**Crystals of space group I-42d: calculated minimum optical phonon frequency and formation energy**

The table below lists the minimum optical phonon frequency and formation energy of 15 crystals of space group I-42d, calculated with PBEsol in the unnamed plane-wave code.

```
crystal     min. optical phonon at Γ (cm⁻¹)  formation energy (eV/atom)
Hf2InPt2Sb                            96.59                       −0.91
CaLa2Se4                              81.79                       −2.05
AlCuS2                                80.85                       −0.84
ZnPbP2                                59.14                        0.02
InCuTe2                               48.08                       −0.22
SiPbP2                                47.95                       −0.03
TlCuSe2                               44.43                       −0.20
CdSnAs2                               40.03                       −0.09
MgGeSb2                               37.09                       −0.04
Cd2TeSe                               37.01                       −0.47
GaAgO2                                33.58                       −1.17
AlAgTe2                               31.77                       −0.30
MgHgSe2                               28.04                       −0.70
ScAgSe2                               14.67                       −0.93
AlAuS2                               −29.78                       −0.61
```

There is no obvious connection between the minimum optical phonon frequency and the formation energy of these crystals. For CaLa2Se4, the minimum optical phonon frequency is 81.79 cm⁻¹ and the formation energy −2.05 eV/atom. For AlCuS2, the figures are 80.85 cm⁻¹ and −0.84 eV/atom, so a similar minimum optical phonon frequency comes with a clearly different formation energy. The highest minimum optical phonon frequency in the table belongs to Hf2InPt2Sb, at 96.59 cm⁻¹, and the lowest to AlAuS2, at −29.78 cm⁻¹. Phonon frequencies are tabulated with imaginary frequencies shown as negative values. A structure with at least one of these is not stable in this form.